## Shear modulus, bulk modulus and formation energy for a set of crystals that contain lithium

This table gives calculated values of the shear modulus, bulk modulus and formation energy for 19 crystals that contain lithium. The calculations used PET-OMat-S as implemented in UPET 0.3.1.

| crystal | structure | shear modulus (GPa) | bulk modulus (GPa) | formation energy (eV/atom) |
|---|---|---|---|---|
| Li7Mo | Fm-3m | 8.8 | 21.8 | 0.37 |
| Li2P2C | I4/mmm | 5.4 | 21.3 | -0.06 |
| Li2NiAg4Pt | R-3m | 20.5 | 88.4 | -0.11 |
| Li2Ag2Sn2Sb3As | Fmm2 | 13.3 | 39.6 | -0.16 |
| Li3Mg3Ag2 | Amm2 | 12.4 | 34.3 | -0.17 |
| SrLi2Ga | R-3m | 8.5 | 20.2 | -0.19 |
| Li3ZnAg4 | Im-3m | 15.6 | 54.8 | -0.22 |
| LiNiSe2S2 | P2/m | 18.9 | 51.5 | -0.41 |
| LiIn2Pd | Heusler | 24.9 | 66.7 | -0.46 |
| SrCaLiPt | Cm | 12.7 | 21.4 | -0.51 |
| LiZr4AlC2 | P-6m2 | 33.0 | 65.7 | -0.53 |
| LiMgPdSn | P-42m | 29.9 | 67.2 | -0.54 |
| Li2AlGaTe4 | Pc | 13.6 | 27.4 | -0.68 |
| Li2MnCoP2 | P-4m2 | 46.0 | 72.0 | -0.68 |
| Li4LaNbN4 | P2/m | 77.1 | 95.8 | -0.86 |
| Li2SeS | P6_3mc | 15.9 | 34.0 | -0.91 |
| NaLi2HfCuSe4 | P-42m | 7.3 | 24.8 | -1.07 |
| LiAgCl2 | P3m1 | 5.3 | 23.9 | -1.28 |
| LiYTe2 | R-3m | 19.1 | 32.0 | -1.32 |

The shear modulus generally follows the bulk modulus. A higher bulk modulus usually comes with a higher shear modulus, though not in every case. The trend does not hold everywhere. Compared with LiZr4AlC2, Li2NiAg4Pt has a higher bulk modulus (88.4 GPa against 65.7 GPa), but its shear modulus is lower (20.5 GPa against 33.0 GPa). The highest bulk modulus in the table belongs to Li4LaNbN4 (95.8 GPa), the lowest to SrLi2Ga (20.2 GPa).

These calculations say nothing about whether each crystal can be made, and some of the crystals exist only on paper.